**Crystals with the cubic perovskite structure: density and lattice parameter a**

Below are the density and lattice parameter a of 12 crystals with the cubic perovskite structure. All values were calculated at the MACE-MPA-0 level with MACE.

| crystal | density (g/cm³) | a (Å) |
|---|---|---|
| LaCrO3 | 6.54 | 3.9291 |
| NdCoO3 | 7.36 | 3.8404 |
| CsInCl3 | 3.56 | 5.4844 |
| LaScO3 | 5.70 | 4.0726 |
| RbVF3 | 4.13 | 4.2693 |
| CsCdBr3 | 4.48 | 5.6448 |
| KCaI3 | 3.23 | 6.1816 |
| NaMoS3 | 3.38 | 4.7261 |
| SrVO3 | 5.13 | 3.9226 |
| KFeF3 | 3.37 | 4.2138 |
| NdAlO3 | 6.77 | 3.7747 |
| CdTiO3 | 5.87 | 3.8907 |

The density and the lattice parameter a broadly move in opposite directions. Crystals with a higher density mostly have a smaller lattice parameter a. One departure from the trend: CsCdBr3 has a higher density than KFeF3 (4.48 g/cm³ versus 3.37 g/cm³), while its lattice parameter a is larger (5.6448 Å versus 4.2138 Å). For the 6 crystals that contain oxygen, the lattice parameter a averages 3.9050 Å. The remaining crystals average 5.0867 Å.